For 10 films that contain cadmium, the electron affinity, ionisation energy and band gap were calculated with r2SCAN+D3(BJ), using VASP. The results are given in the following table. The atomic positions and cell shapes were taken from an earlier relaxation with PBEsol.

| crystal | crystal structure | film | electron affinity (eV) | ionisation energy (eV) | band gap (eV) |
|---|---|---|---|---|---|
| CdCN2(110) | I-42d | 13.8 Å | 3.655 | 6.1 | 2.47 |
| CdSe(11-20) | wurtzite | 10.8 Å | 4.176 | 6.0 | 1.87 |
| Cd2HgSeS2(11-20) | P3m1 | 8.4 Å | 4.369 | 5.9 | 1.58 |
| CdHgTeS(11-20) | P3m1 | 8.7 Å | 4.335 | 5.7 | 1.37 |
| Cd2PCl(11-20) | – | 9 Å, P at the surface | 4.270 | 5.5 | 1.23 |
| Cd4AsPCl2(11-20) | – | 9 Å, As at the surface | 4.203 | 5.4 | 1.18 |
| Cd4SbPCl2(11-20) | – | 9 Å, Sb at the surface | 4.142 | 5.2 | 1.08 |
| CdO(11-20) | wurtzite | 7.3 Å | 5.096 | 6.1 | 1.01 |
| Cd4BiPCl2(11-20) | – | 9 Å, Bi at the surface | 3.922 | 4.9 | 0.99 |
| Be2Cd3TeS4(100) | I-4m2 | 5.8 Å | 4.033 | 4.2 | 0.18 |

In most cases, a higher ionisation energy was accompanied by a larger band gap. A comparison of CdO(11-20) and CdHgTeS(11-20) gave a contrary result: CdO(11-20) had a higher ionisation energy (6.1 eV, against 5.7 eV for CdHgTeS(11-20)), but its band gap was smaller (1.01 eV, against 1.37 eV).